For 6 crystals of two elements, the transverse speed of sound, longitudinal speed of sound and maximum zone-centre phonon frequency without LO shift were obtained from PBE+D3(BJ) calculations in GPAW 26.7.0 and are collected in the following table.

```
crystal    structure  transverse speed of sound (km/s)  longitudinal speed of sound (km/s)  max. phonon at Γ, no LO shift (cm⁻¹)
NaGe3     Cu3Au type                              1.90                                 3.9                                234.61
NaZn3     Cu3Au type                              1.87                                 3.6                                249.33
InSb     zinc blende                              1.88                                 3.5                                174.15
Sb2Te3          R-3m                              1.99                                 3.4                                167.23
LiI        rock salt                              1.97                                 3.3                                167.19
HgTe     zinc blende                              1.27                                 2.7                                109.17
```

In most cases, the maximum zone-centre phonon frequency without LO shift is higher where the longitudinal speed of sound is higher. A deviation is observed for NaGe3 compared with NaZn3. Its longitudinal speed of sound is higher (3.9 km/s against 3.6 km/s), but its maximum zone-centre phonon frequency without LO shift (234.61 cm⁻¹) is lower than that of NaZn3 (249.33 cm⁻¹). Of all entries, NaZn3 shows the highest maximum zone-centre phonon frequency without LO shift (249.33 cm⁻¹) and HgTe the lowest (109.17 cm⁻¹).